For 14 crystals that contain niobium, the following table gives the density, mean nearest-neighbour distance and density of states near the Fermi level. All values were calculated with PBEsol, using GPAW 26.7.0.

```
crystal           density (g/cm³)  mean nearest-neighbour distance (Å)  DOS within 0.2 eV of the Fermi level (states/eV per atom)
ZrTi2NbN4 (Cmmm)            6.783                               2.1627                                                      0.414
Nb2SN (P6_3/mmc)            7.324                               2.2718                                                      0.684
TaNbMo2 (Imm2)             11.836                               2.7349                                                      0.586
TaNbSe8 (P422)              6.834                               2.5594                                                      0.258
TaNbN2 (P3m1)               9.791                               1.9676                                                      0.248
NbCrN (P4/nmm)              8.093                               2.0448                                                      0.378
Ti3NbSi3Ge (Pm)             5.490                               2.5798                                                      0.595
ZrTa2NbN4 (P2/m)           11.617                               2.1908                                                      0.389
NbGaC2 (P-3m1)              6.037                               2.0548                                                      0.122
Nb6InSn (Pm-3)              9.062                               2.6745                                                      1.476
NbAlSe2O2 (Cmmm)            5.622                               2.1250                                                      0.377
TiNbSiC (R3m)               5.640                               2.2706                                                      0.585
Nb3V3GaGe (R3)              7.935                               2.5044                                                      1.573
Ti3NbSi4 (Pmmm)             4.985                               2.5899                                                      0.582
```

The density and the density of states near the Fermi level of these crystals do not appear to be related in any clear way.